### Calculated birefringence and refractive index of crystals that contain oxygen

The table below lists 17 crystals that contain oxygen with their birefringence and refractive index, all calculated with PBE in VASP 6.6.1.

| crystal | birefringence, extraordinary less ordinary index | long-wavelength refractive index |
|---|---|---|
| ZnO (rock salt) | 0.000 | 2.353 |
| Mg2TiO4 (spinel) | 0.000 | 1.936 |
| NaTi2BiO6 (R3) | -0.260 | 2.536 |
| Ga2O3 (R-3c) | -0.027 | 2.118 |
| Ca2WSeO8 (I-4) | -0.018 | 1.885 |
| KLaHf2O6 (Fm-3m) | 0.000 | 2.206 |
| Hf2SiSnO8 (I-4m2) | 0.132 | 2.076 |
| SnPbO3 (cubic perovskite) | 0.000 | 2.501 |
| ZrHf2TiO8 (P-42m) | 0.000 | 2.362 |
| Li2ZrTeO6 (R3) | 0.054 | 2.088 |
| MgZrO3 (R3c) | -0.039 | 2.073 |
| LaLu3Cl4O4 (I4mm) | -0.182 | 1.966 |
| Na2MgC2O6 (R-3) | -0.166 | 1.573 |
| Zr2HfSiO8 (I-4) | -0.070 | 2.209 |
| Y2Zr2O7 (Fd-3m) | 0.000 | 2.177 |
| HfTiO4 (P4/nbm) | 0.144 | 2.449 |
| CeO2 (fluorite) | 0.000 | 2.820 |

In this table the birefringence and the refractive index show no clear relation. NaTi2BiO6 sits at the low end with a birefringence of -0.260, and HfTiO4 at the high end with 0.144. The mean birefringence is 0.041 among the 5 crystals that contain hafnium and -0.053 among the others.